### Point defects in crystals that contain oxygen: defect formation energy and gap between filled and empty levels

Using PBE as implemented in CP2K 2026.2, the defect formation energy and gap between filled and empty levels were calculated for 10 point defects in crystals that contain oxygen. The results are shown below.

```
crystal    crystal structure                                             defect  defect formation energy (eV)  gap between filled and empty levels (eV)
NbO2                  I4_1/a                       Nb vacancy, cell of 23 atoms                         −5.04                                     0.000
HfTi3O8                P-4m2  Hf-on-Ti antisite (site 2 of 2), cell of 48 atoms                         −1.54                                     2.147
ZrHfO4                P2_1/m                Zr-on-Hf antisite, cell of 24 atoms                          0.52                                     4.175
LiNbO3                   R3c                   H interstitial, cell of 41 atoms                          1.06                                     0.000
MgZnO2                  P3m1                   H interstitial, cell of 37 atoms                          1.57                                     0.000
Sr2MgMoO6               I4/m                Sr-on-Mg antisite, cell of 40 atoms                          2.37                                     2.126
Zn3AlGaO6                R3m                  Zn interstitial, cell of 34 atoms                          3.41                                     1.160
Zr2SiGeO8                I-4         O vacancy (next to 1 Ge), cell of 23 atoms                          3.42                                     2.882
TaNbO5                P2_1/m          O vacancy (site 4 of 4), cell of 27 atoms                          5.59                                     0.000
MgO                rock salt                       Mg vacancy, cell of 53 atoms                          7.97                                     0.000
```

In this table, the gap between filled and empty levels and the defect formation energy show no clear relation. The defect formation energy ranges from −5.04 eV for the Nb vacancy in NbO2 up to 7.97 eV for the Mg vacancy in MgO.